Using SIESTA and the PBEsol+D3 method, we computed the transverse speed of sound and effective hole mass for 8 crystals that contain phosphorus, and the table gathers them in one place.

| crystal | structure | transverse speed of sound (km/s) | hole mass (mₑ) |
|---|---|---|---|
| In3AsP2 | Imm2 | 2.400 | 0.1 |
| AlTlAsP | R3m | 2.330 | 0.1 |
| InP | zinc blende | 2.578 | 0.1 |
| GaP | zinc blende | 3.463 | 0.2 |
| MgCdGe2P4 | I-4 | 2.924 | 0.2 |
| Al3SbAsP | P3m1 | 3.205 | 0.2 |
| Al3AsP2 | Imm2 | 3.894 | 0.3 |
| SiBPN4 | R3 | 5.627 | 1.1 |

The highest transverse speed of sound belongs to SiBPN4 (5.627 km/s), while AlTlAsP has the lowest (2.330 km/s). As a rule of thumb, the effective hole mass follows the transverse speed of sound here. A crystal whose transverse speed of sound is higher mostly has an effective hole mass that is larger.